Crystals of space group Amm2 that contain copper: shear modulus and formation energy

The shear modulus and formation energy of 8 crystals of space group Amm2 that contain copper were calculated with SevenNet-0, using SevenNet 0.13.0, and are given in the table.

```
crystal        shear modulus (GPa)  formation energy (eV/atom)
MnCu4HgGe2Te8                 11.4                     -0.1483
Co9Cu5                        48.7                      0.0929
LiNi3Cu3Sn                    37.5                     -0.0595
Li2Ga4CuAgS8                  22.9                     -0.7749
CsRbCu2O4                      9.6                     -1.0321
LaCeNi5Cu5                    38.5                     -0.2535
K2CuAuO4                      15.8                     -0.9387
CoNiCu4Sn2                    29.8                     -0.0208
```

Formation energy tends to be higher where shear modulus is higher. Compare Li2Ga4CuAgS8 and MnCu4HgGe2Te8. Li2Ga4CuAgS8 has a higher shear modulus (22.9 GPa vs 11.4 GPa), but its formation energy is lower: -0.7749 eV/atom vs -0.1483 eV/atom. For the 3 crystals that contain nickel, mean formation energy is -0.1113 eV/atom. For all others it is -0.5602 eV/atom. Co9Cu5 has the highest formation energy at 0.0929 eV/atom. CsRbCu2O4 has the lowest formation energy at -1.0321 eV/atom.